## Table of change in volume per atom and distance to the site's neighbours: vanadium-doped crystals that contain oxygen

Listed here are the change in volume per atom and distance to the site's neighbours of 9 vanadium-doped crystals that contain oxygen, as obtained from r2SCAN calculations run in VASP.

| crystal | crystal structure | defect | change in volume (%) | mean distance to neighbours (Å) |
|---|---|---|---|---|
| Al2O3 | R-3c | V-doped, cell of 40 atoms | 1.35 | 2.00 |
| Hf2SiSnO8 | I-4m2 | V-doped, cell of 24 atoms | -2.61 | 1.92 |
| TiSiO4 | F-43m | V-doped, cell of 24 atoms | 3.53 | 1.76 |
| WSnO5 | Pm | V-doped, cell of 28 atoms | -1.08 | 2.01 |
| Cd2GeSn2O8 | C2/m | V-doped, cell of 26 atoms | -2.53 | 1.97 |
| WPbO4 | P2_13 | V-doped, cell of 24 atoms | -3.52 | 1.72 |
| ReO3 | ReO3 type | V-doped, cell of 32 atoms | -1.03 | 1.89 |
| TiO2 | Pbcn | V-doped, cell of 24 atoms | -0.37 | 1.95 |
| ReWO6 | Fm-3m | V-doped, cell of 32 atoms | -1.24 | 1.90 |

Sorting the crystals by distance to the site's neighbours does not bring the change in volume per atom into any recognisable order. The distance to the site's neighbours ranges from 1.72 Å for V-doped WPbO4 to 2.01 Å for V-doped WSnO5.